# Results for crystals that contain aluminium: band gaps

We calculate the band gaps of 9 crystals that contain aluminium with LDA in GPAW 26.7.0, and the table below gives the results. The crystal structures come from an earlier relaxation with PBEsol. The mean atomic mass does not come from the calculations: it follows from the formula.

| crystal | structure | band gap (eV) | mean atomic mass (u) |
|---|---|---|---|
| LaYAl2O6 | Imm2 | 4.08 | 37.8 |
| GaAlN2 | Ima2 | 2.93 | 31.2 |
| Al4As3P | P6_3mc | 1.60 | 45.5 |
| GaAlP2 | P3m1 | 1.39 | 39.7 |
| AlCuTeS | I2_12_12_1 | 0.70 | 62.5 |
| Al5PtW2 | P4/mmm | 0.00 | 87.2 |
| AlFeCo2 | Heusler | 0.00 | 50.2 |
| Al2TeC | R3m | 0.00 | 48.4 |
| Al2Co5Cu3 | Pm | 0.00 | 53.9 |

As a tendency, the table pairs a higher mean atomic mass with a smaller band gap. The tendency does not hold for AlCuTeS and Al2TeC. Although AlCuTeS has the higher mean atomic mass of the two, 62.5 u against 48.4 u, its band gap of 0.70 eV is larger than the 0.00 eV of Al2TeC.